Using PBE in the unnamed code, we computed the transverse speed of sound, longitudinal speed of sound and minimum direct gap of 15 crystals of space group R3. The table summarizes what came out.

| crystal | transverse speed of sound (km/s) | longitudinal speed of sound (km/s) | minimum direct gap (eV) |
|---|---|---|---|
| Al3GaO6 | 5.3 | 9.3 | 4.6 |
| Mg2TiGeO6 | 4.4 | 8.0 | 3.2 |
| ScGa3O6 | 3.8 | 7.3 | 3.2 |
| AlGa3O6 | 4.2 | 7.7 | 3.2 |
| YGa3O6 | 3.3 | 6.4 | 2.9 |
| ScAlIn2O6 | 3.6 | 6.9 | 2.8 |
| LaGaBi2O6 | 2.1 | 4.2 | 2.5 |
| Al3GaS6 | 3.8 | 7.0 | 2.1 |
| ScAlBi2O6 | 2.7 | 5.4 | 1.9 |
| Ti2CdGeO6 | 2.5 | 5.5 | 1.9 |
| K3SI | 1.6 | 2.9 | 1.8 |
| Sc3GaIn2N6 | 3.2 | 6.4 | 1.6 |
| Li2NbBiO6 | 1.9 | 4.0 | 1.5 |
| Ag3SI | 1.2 | 2.9 | 0.8 |
| Al3GaSe6 | 2.6 | 4.9 | 0.6 |

The minimum direct gap spans a range from 0.6 eV for Al3GaSe6 up to 4.6 eV for Al3GaO6. The table shows a positive tendency between minimum direct gap and longitudinal speed of sound. A larger minimum direct gap mostly comes with a higher longitudinal speed of sound. A counterexample: LaGaBi2O6 (minimum direct gap 2.5 eV, longitudinal speed of sound 4.2 km/s) and Sc3GaIn2N6 (minimum direct gap 1.6 eV, longitudinal speed of sound 6.4 km/s). The minimum direct gap of LaGaBi2O6 is larger, yet its longitudinal speed of sound is lower. K3SI and Al3GaSe6 form a further exception. K3SI has 1.8 eV for its minimum direct gap and Al3GaSe6 has 0.6 eV, so the minimum direct gap of K3SI is larger. Even so, K3SI has a longitudinal speed of sound of 2.9 km/s, which is lower than the 4.9 km/s of Al3GaSe6. Group the rows into the 10 crystals that contain oxygen and the rest. The first group has a mean minimum direct gap of 2.8 eV, the second a mean of 1.4 eV.